The table below lists the density, effective hole mass, volume per atom and minimum direct gap of 8 crystals that contain lithium, all calculated with LDA in the unnamed plane-wave code.

```
crystal     structure  density (g/cm³)  hole mass (mₑ)  volume per atom (Å³)  minimum direct gap (eV)
LiBiSO         P4/nmm              7.0             0.9                  15.6                     1.55
CsLiTaNbO6        R3m              6.5             1.6                  12.9                     2.52
RbLiTaNbO6        R3m              6.2             1.6                  12.4                     2.39
Li8SnO6        P6_3cm              3.2             1.9                   9.3                     2.52
LiScO2       P6_3/mmc              2.9             1.1                  11.9                     3.87
Li8GeO6        P6_3cm              2.8             2.2                   8.8                     3.86
Li2SiO3        Cmc2_1              2.7             2.3                   9.3                     5.75
Li2O            Pn-3m              1.5             2.1                  11.3                     3.36
```

On the whole, a higher density goes along with a smaller minimum direct gap in this set. This does not hold for LiScO2 and Li2O: the density of LiScO2 is higher (2.9 g/cm³ compared with 1.5 g/cm³), but its minimum direct gap is larger, 3.87 eV against 3.36 eV. Of all the entries, Li2SiO3 shows the largest minimum direct gap (5.75 eV) and LiBiSO the smallest (1.55 eV).